## Table: density, band gap, lattice parameter a and maximum zone-centre phonon frequency without LO shift, crystals with the zinc-blende structure

The table lists density, band gap, lattice parameter a and maximum zone-centre phonon frequency without LO shift for 8 crystals with the zinc-blende structure, all calculated with PBE+D3 in GPAW.

<table>
<tr><th>crystal</th><th>density (g/cm³)</th><th>band gap (eV)</th><th>a (Å)</th><th>max. phonon at Γ, no LO shift (cm⁻¹)</th></tr>
<tr><td>HgSe</td><td>7.90</td><td>0.0</td><td>6.17</td><td>125.59</td></tr>
<tr><td>InSb</td><td>5.59</td><td>0.0</td><td>6.55</td><td>171.03</td></tr>
<tr><td>GaSb</td><td>5.42</td><td>0.0</td><td>6.17</td><td>216.68</td></tr>
<tr><td>GaAs</td><td>5.11</td><td>0.3</td><td>5.73</td><td>263.38</td></tr>
<tr><td>InP</td><td>4.69</td><td>0.6</td><td>5.91</td><td>292.92</td></tr>
<tr><td>AlSb</td><td>4.18</td><td>1.2</td><td>6.18</td><td>310.39</td></tr>
<tr><td>GaP</td><td>3.99</td><td>1.6</td><td>5.51</td><td>360.08</td></tr>
<tr><td>SiC</td><td>3.18</td><td>1.4</td><td>4.37</td><td>784.01</td></tr>
</table>

Of all entries, InSb shows the largest lattice parameter a (6.55 Å) and SiC the smallest (4.37 Å). Where the lattice parameter a is larger, the maximum zone-centre phonon frequency without LO shift tends to be lower.

The trend fails for AlSb and GaAs. Although the lattice parameter a of AlSb is larger (6.18 Å, against 5.73 Å), its maximum zone-centre phonon frequency without LO shift is higher, at 310.39 cm⁻¹ against 263.38 cm⁻¹. Moving one element down its group gives AlSb 6.18 Å, GaSb 6.17 Å, InSb 6.55 Å, with the lattice parameter a changing direction along the way. Mean lattice parameter a: 6.30 Å for the 3 crystals that contain antimony, 5.54 Å for the rest.